Table of minimum direct gap and ionisation energy for films that contain rubidium

The data set covers 8 films that contain rubidium. Their minimum direct gap and ionisation energy are computed values, from HSE06 calculations run in VASP 6.6.1. The calculations use structures previously relaxed with a different method, PBEsol.

| crystal | crystal structure | film | minimum direct gap (eV) | ionisation energy (eV) |
|---|---|---|---|---|
| RbAg2Br3(001) | – | 10 Å, Ag at the surface | 2.8 | 7.526 |
| RbK2Br3(001) | – | 10 Å, K at the surface | 5.4 | 6.883 |
| Rb2CaH3Br(001) | – | 15 Å, Br at the surface | 5.0 | 6.596 |
| RbHfAgTe3(001) | P2_1/m | 10.0 Å | 1.5 | 5.468 |
| RbLaS2(11-20) | R-3m | 8.5 Å | 3.5 | 4.917 |
| Rb2CaH4(001) | – | 15 Å, H at the surface | 4.3 | 4.763 |
| RbLiSe(100) | P4/nmm | 6.8 Å | 2.8 | 4.579 |
| Rb2CaH3F(001) | – | 15 Å, F at the surface | 4.1 | 4.436 |

There is no discernible trend connecting ionisation energy with minimum direct gap in this set. The values of minimum direct gap span from 1.5 eV (RbHfAgTe3(001)) up to 5.4 eV (RbK2Br3(001)).